We calculate density and lattice parameter a for 17 crystals with the rock-salt structure with SCAN, using VASP, and list them below. The formula alone fixes the mean atomic mass, so no calculation enters that column.

| crystal | density (g/cm³) | mean atomic mass (u) | a (Å) |
|---|---|---|---|
| NdS | 6.2 | 88.2 | 5.75 |
| BaTe | 5.0 | 132.5 | 7.05 |
| GeTe | 6.3 | 100.1 | 5.94 |
| HfC | 12.9 | 95.3 | 4.61 |
| LaSb | 6.2 | 130.3 | 6.54 |
| LaBi | 8.0 | 173.9 | 6.62 |
| LaAs | 6.0 | 106.9 | 6.19 |
| LaP | 5.1 | 84.9 | 6.06 |
| ZnS | 5.0 | 48.7 | 5.06 |
| InI | 4.8 | 120.9 | 6.96 |
| KCl | 2.0 | 37.3 | 6.26 |
| SnP | 5.8 | 74.8 | 5.56 |
| CaTe | 4.3 | 83.8 | 6.38 |
| VN | 6.3 | 32.5 | 4.10 |
| TiGe | 5.9 | 60.2 | 5.13 |
| SnSb | 7.0 | 120.2 | 6.12 |
| LiBr | 3.6 | 43.4 | 5.45 |

Of all entries, BaTe has the largest lattice parameter a, 7.05 Å, and VN the smallest, 4.10 Å. As a rule, where the lattice parameter a is larger, the mean atomic mass is higher too. Not every pair follows the rule. The lattice parameter a of KCl is larger than that of HfC, 6.26 Å against 4.61 Å, yet its mean atomic mass, 37.3 u, is lower than that of HfC, 95.3 u. The mean lattice parameter a is 6.46 Å for the 3 crystals that contain tellurium and 5.74 Å for all others. The lattice parameter a hardly separates LaAs (6.19 Å) from KCl (6.26 Å), yet the mean atomic mass does: 106.9 u for the first, 37.3 u for the second.